## Computed Young's modulus, volume per atom and elastic constant C12 across crystals of two elements

The Young's modulus, volume per atom and elastic constant C12 of 13 crystals of two elements were computed in SevenNet 0.13.0 at the SevenNet-l3i5+D3(BJ) level and are listed here.

| crystal | Young's modulus (GPa) | volume per atom (Å³) | C12 (GPa) |
|---|---|---|---|
| Bi2O3 (Fd-3m) | 52.1 | 17.4 | 32 |
| RbN3 (P4/mmm) | 18.6 | 19.6 | 11 |
| In2S3 (R-3m) | 46.6 | 22.1 | 49 |
| K2Se (antifluorite) | 19.0 | 36.6 | 13 |
| Sn3N4 (P6_3/m) | 93.4 | 17.0 | 95 |
| CdS (wurtzite) | 35.4 | 25.3 | 52 |
| MgS (P6_3mc) | 50.5 | 22.3 | 51 |
| Bi8Se9 (R-3m) | 39.7 | 28.9 | 29 |
| InAs (zinc blende) | 54.1 | 28.6 | 45 |
| HO (P4_12_12) | 29.8 | 7.7 | 18 |
| HS (P4_12_12) | 18.6 | 15.2 | 9 |
| CdTe (wurtzite) | 28.4 | 34.8 | 36 |
| CsN3 (P4/mmm) | 15.9 | 22.8 | 6 |

The largest volume per atom in the table belongs to K2Se, at 36.6 Å³, and the smallest to HO, at 7.7 Å³. Sorting by the Young's modulus leaves the volume per atom without a clear pattern.